Each row of the table is one of 16 films that contain gallium, and the columns give the maximum atomic spin moment and work function. These values were obtained by calculation with PBEsol in the unnamed plane-wave code.

```
crystal           crystal structure                     film  max. spin moment of an atom (μB)  work function (eV)
Mn2GaCo(110)                  F-43m                    4.0 Å                               3.8                 4.3
MnGaNi2(100)                 I4/mmm                    3.7 Å                               3.7                 4.4
MnGa2Ni4W(100)                    –    8 Å, W at the surface                               3.0                 4.8
ScMnGa2Ni4(100)                   –   8 Å, Sc at the surface                               2.9                 3.9
MnAlGaCo(110)                     –   8 Å, Ga at the surface                               2.9                 4.8
MnGaFeAs(001)                  P2_1                   14.1 Å                               2.6                 4.5
GaFe3(311)               Cu3Au type                    4.3 Å                               2.6                 4.6
AlGa2Fe4(001)                     –  10 Å, Ga at the surface                               2.2                 4.1
AlGaFe3(10-11)                 R-3m                    8.3 Å                               2.1                 4.4
Cr2GaC(10-10)              P6_3/mmc                    7.4 Å                               1.9                 4.0
Al4GaCo5(101)                P4/mmm                   11.1 Å                               1.4                 4.1
Ti2GaIn4(100)                     –  10 Å, Ga at the surface                               0.7                 4.0
Ti20Al9Ga6(0001)                  –  11 Å, Ga at the surface                               0.2                 4.3
GaMo4Se8(001)                 F-43m                   15.2 Å                               0.1                 4.9
Ti4GaSn(10-10)                    –   8 Å, Sn at the surface                               0.1                 4.3
GaMo4S8(001)                  F-43m                   14.5 Å                               0.1                 5.0
```

The 6 crystals that contain manganese have a mean maximum atomic spin moment of 3.1 μB. For the others the mean is 1.1 μB. The work function and the maximum atomic spin moment do not follow each other in any clear way across these crystals.